Maximum atomic spin moments for a set of crystals of space group R-3

Given: the maximum atomic spin moments of 6 crystals of space group R-3, as calculated with PW91 in FLEUR. The geometries come from an earlier relaxation with another method, PBE. The mean atomic mass is not a calculated result. It follows from the formula.

\begin{tabular}{lrr}
\hline
crystal & max. spin moment of an atom (μB) & mean atomic mass (u) \\
\hline
Mn5CuSe6 & 4.0 & 67.67 \\
TiFeO3 & 3.6 & 30.34 \\
Fe5CuSe6 & 2.6 & 68.05 \\
Sr2ScRuO6 & 1.7 & 41.73 \\
Ba2LaIrO6 & 1.0 & 70.18 \\
FeCo3S8 & 0.8 & 40.76 \\
\hline
\end{tabular}

The largest maximum atomic spin moment belongs to Mn5CuSe6, at 4.0 μB, and the smallest maximum atomic spin moment to FeCo3S8, at 0.8 μB. Across this table, maximum atomic spin moment and mean atomic mass vary without a clear connection.